The table below lists the volume per atom and longitudinal speed of sound of 14 crystals of space group P4/mmm that contain lead, which I calculated with PET-OMAD-S in UPET.

| crystal | volume per atom (Å³) | longitudinal speed of sound (km/s) |
|---|---|---|
| Cs4SnPbCl12 | 31.15 | 2.17 |
| PbBi | 30.21 | 2.33 |
| Sn2Pb2TeSe3 | 28.84 | 3.30 |
| CaPb | 28.65 | 2.78 |
| Pb2SeS | 27.11 | 3.18 |
| CdPbSe2 | 25.50 | 3.39 |
| LaPdPb2 | 25.23 | 2.90 |
| CaPbS2 | 24.24 | 4.29 |
| Mg4SiPb | 23.65 | 4.70 |
| LaPd2Pb | 21.73 | 3.12 |
| BaPbF4 | 18.22 | 3.70 |
| SrPbF4 | 16.52 | 4.16 |
| GaPt6Pb | 15.81 | 3.72 |
| CaPbF4 | 15.15 | 4.43 |

I find the largest volume per atom for Cs4SnPbCl12, 31.15 Å³, and the smallest volume per atom for CaPbF4, 15.15 Å³. Volume per atom and longitudinal speed of sound broadly move in opposite directions. Most crystals with a larger volume per atom have a lower longitudinal speed of sound. An example against the trend: Mg4SiPb has a larger volume per atom than GaPt6Pb, 23.65 Å³ compared with 15.81 Å³, and still a higher longitudinal speed of sound, 4.70 km/s compared with 3.72 km/s. Sn2Pb2TeSe3 and LaPdPb2 are a second exception: Sn2Pb2TeSe3 has the larger volume per atom (28.84 Å³ against 25.23 Å³), yet its longitudinal speed of sound of 3.30 km/s is higher than the 2.90 km/s of LaPdPb2. Taking only the 3 crystals that contain fluorine, I get a mean volume per atom of 16.63 Å³, compared with 25.65 Å³ for all other entries.